This table collects calculated surface energy and work function for 7 films with (10-10) faces. All values come from PBE calculations carried out in GPAW.

\begin{tabular}{lrrrr}
\hline
crystal & crystal structure & film & surface energy (J/m²) & work function (eV) \\
\hline
Zn(10-10) & hcp & 11.4 Å & 0.7 & 4.267 \\
TiS(10-10) & NiAs type & 8.5 Å & 1.1 & 3.891 \\
Na3Sb(10-10) & P6\_3/mmc & 13.9 Å & 0.6 & 3.191 \\
MnZnTe2(10-10) & P-3m1 & 10.7 Å & 0.3 & 4.804 \\
Hf(10-10) & hcp & 8.3 Å & 1.9 & 3.857 \\
CoCu(10-10) & P-3m1 & 4.4 Å & 1.8 & 4.709 \\
K(10-10) & P6\_3/mmc & 8.2 Å & 0.1 & 2.408 \\
\hline
\end{tabular}

In this table the largest work function belongs to MnZnTe2(10-10) (4.804 eV) and the smallest to K(10-10) (2.408 eV). The surface energy and the work function show no clear relation in this table.